Table of electronic permittivity and density for crystals of space group C2/m

Each of the 8 crystals of space group C2/m in the table was calculated with PBEsol in the unnamed code, and the columns give the electronic permittivity and density that came out.

| crystal | electronic relative permittivity | density (g/cm³) |
|---|---|---|
| ScInN2 | 9.57 | 6.566 |
| Ba2LaNbO6 | 4.94 | 6.325 |
| LaY2Cu3O6 | 5.04 | 5.253 |
| Sc2Al3GaN6 | 7.53 | 4.750 |
| Ca2Mg4TeS5 | 6.02 | 3.159 |
| MgP2O6 | 2.81 | 2.924 |
| Li2CO3 | 2.67 | 2.295 |
| CaC2 | 4.09 | 2.268 |

ScInN2 has the highest density in the table, at 6.566 g/cm³, and CaC2 has the lowest density, at 2.268 g/cm³. Most crystals with a higher density also show a higher electronic permittivity, but this holds as a tendency rather than a rule. Compare Ba2LaNbO6 with Sc2Al3GaN6. Although Ba2LaNbO6 has a higher density (6.325 g/cm³ versus 4.750 g/cm³), its electronic permittivity is lower (4.94 versus 7.53).